For 15 arsenic-doped crystals, distance to the site's neighbours, substitution energy and change in volume per atom were calculated with PBE+D3(BJ) in VASP 6.6.1 and are tabulated below.

| crystal | crystal structure | defect | mean distance to neighbours (Å) | substitution energy (eV) | change in volume (%) |
|---|---|---|---|---|---|
| WS2 | P6_3/mmc | As-doped, +3% biaxial strain in the (0001) plane, cell of 24 atoms | 2.5470 | 1.96 | -0.625 |
| Hf3Se2S4 | P-3m1 | As-doped, cell of 36 atoms | 2.7143 | 2.14 | -0.606 |
| TaMoS4 | Pmmn | As-doped, cell of 24 atoms | 2.6141 | 2.36 | -0.109 |
| PtSnSe2S2 | Pm | As-doped, cell of 24 atoms | 2.5669 | 0.67 | -2.752 |
| Mo4Se5S3 | P3m1 | As-doped, cell of 36 atoms | 2.5503 | 1.79 | -0.284 |
| NbMoSe2S2 | P3m1 | As-doped, −0.8% biaxial strain in the (0001) plane, cell of 24 atoms | 2.5469 | 1.86 | -1.233 |
| InSe | R3m | As-doped, cell of 28 atoms | 2.6188 | 1.49 | -0.506 |
| Sb2TeSe2 | R3m | As-doped, cell of 35 atoms | 2.7355 | 0.68 | -1.434 |
| Ga3InSeS3 | P3m1 | As-doped, cell of 32 atoms | 2.3974 | 1.70 | -0.906 |
| Mo2TeS3 | P-6m2 | As-doped, cell of 36 atoms | 2.5560 | -0.03 | -1.288 |
| MoS2 | P6_3/mmc | As-doped, cell of 24 atoms | 2.5258 | 1.96 | -0.419 |
| MoTeS | P-3m1 | As-doped, −0.8% biaxial strain in the (0001) plane, cell of 24 atoms | 2.5233 | 1.58 | -0.651 |
| Te | P3_121 | As-doped, +1.2% biaxial strain in the (0001) plane, cell of 27 atoms | 2.7077 | 0.14 | -2.046 |
| HfSe2 | CdI2 type | As-doped, −0.75% biaxial strain in the (0001) plane, cell of 27 atoms | 2.6467 | 1.94 | -1.181 |
| BiSCl | Pnma | As-doped, cell of 24 atoms | 2.8131 | 2.25 | 0.596 |

A larger change in volume per atom tends to go with a higher substitution energy. The trend does not hold for As-doped InSe and As-doped HfSe2: with a larger change in volume per atom (-0.506 % against -1.181 %), As-doped InSe has a lower substitution energy (1.49 eV against 1.94 eV). Extremes of substitution energy: As-doped TaMoS4 at 2.36 eV and As-doped Mo2TeS3 at -0.03 eV. All defects are neutral. Their energies are for atom exchange with the pure elements.